**Calculated values of lattice parameter a and density for crystals of space group Pmn2_1 that contain carbon**

I computed the lattice parameter a and density of 7 crystals of space group Pmn2_1 that contain carbon at the LDA level with CP2K 2026.2, and the table below summarizes the values. I derived the mean atomic mass from the chemical formula, not from the calculations.

```
crystal  mean atomic mass (u)   a (Å)  density (g/cm³)
HgSiB2C                    52  2.8853             6.66
GeSn2C                     81  3.8279             6.55
Ge7C                       65  3.7592             5.71
SnGeSiC                    58  3.6810             5.48
CrCS                       32  2.8709             5.06
ZnSiB2C                    25  2.8548             3.50
Si3C                       24  3.3339             2.80
```

In general, the lattice parameter a is larger where the mean atomic mass is higher, though not in every case. For CrCS and Si3C, the trend is reversed: CrCS has the higher mean atomic mass of the two (32 u and 24 u), but the lattice parameter a of CrCS (2.8709 Å) is smaller than that of Si3C (3.3339 Å).